For this exercise we calculated the work function and density of states near the Fermi level of 6 films with (100) faces that contain silicon with optB88-vdW, using CP2K, and collected the results in the table. The structures used here were not relaxed with the same method: they had been relaxed with PBEsol beforehand.

\begin{tabular}{lrrrr}
\hline
crystal & crystal structure & film & work function (eV) & DOS within 0.2 eV of the Fermi level (states/eV per atom) \\
\hline
ScSi(100) & Cmcm & 7.9 Å & 4.24 & 0.96 \\
TiSi2(100) & Cmcm & 5.3 Å & 4.51 & 0.84 \\
Hf2SiGe3(100) & – & 8 Å, Si at the surface & 4.73 & 0.70 \\
PtSi(100) & Pnma & 8.4 Å & 5.15 & 0.33 \\
WMoSi4(100) & C2/m & 15.6 Å & 4.62 & 0.27 \\
Pt2SiGe(100) & Pmma & 4.9 Å & 5.15 & 0.18 \\
\hline
\end{tabular}

In most cases, the crystal with the higher density of states near the Fermi level has the smaller work function. A counterexample is found in Hf2SiGe3(100) and WMoSi4(100): 0.70 states/eV per atom against 0.27 states/eV per atom in density of states near the Fermi level, so Hf2SiGe3(100) has the higher density of states near the Fermi level, but 4.73 eV against 4.62 eV in work function, so its work function is larger.